Elastic constant C11, volume per atom and Debye temperature of crystals that contain gadolinium

The values in the following table are the elastic constant C11, volume per atom and Debye temperature of 14 crystals that contain gadolinium. I obtained them from PET-OMat-S calculations carried out in UPET.

| crystal | C11 (GPa) | volume per atom (Å³) | elastic Debye temperature (K) |
|---|---|---|---|
| GdYBi2 (R-3m) | 83.5 | 32.36 | 180 |
| Gd2AgGe2 (P4/mbm) | 88.6 | 22.55 | 250 |
| GdHf2Ge2 (I4/mmm) | 104.2 | 21.79 | 224 |
| GdAgPb (P6_3/mmc) | 113.9 | 25.51 | 190 |
| GdYAs2 (R-3m) | 125.1 | 25.24 | 293 |
| GdMgCo4 (F-43m) | 140.2 | 14.45 | 280 |
| GdYP2 (R-3m) | 143.7 | 23.23 | 353 |
| GdNiSi (P4/nmm) | 155.3 | 18.09 | 312 |
| Gd2O3 (P-4m2) | 171.6 | 16.61 | 318 |
| GdCrGe3 (P6_3/mmc) | 178.2 | 18.50 | 303 |
| GdFe2Ge2 (I4/mmm) | 184.7 | 16.49 | 326 |
| GdCoAgB2 (I-4m2) | 188.5 | 13.02 | 385 |
| GdCo3Ni2 (P6/mmm) | 206.4 | 13.80 | 352 |
| GdPt5 (P6/mmm) | 265.2 | 18.47 | 268 |

I find the highest Debye temperature for GdCoAgB2 and the lowest for GdYBi2, at 385 K and 180 K respectively. I see a general tendency for the Debye temperature to be higher in crystals whose elastic constant C11 is higher. The Debye temperature of GdPt5 is lower than that of GdYP2 (268 K against 353 K), even though GdPt5 has the higher elastic constant C11 (265.2 GPa against 143.7 GPa). Averaged over the 3 crystals that contain cobalt, the Debye temperature comes to 339 K, against 274 K for the rest.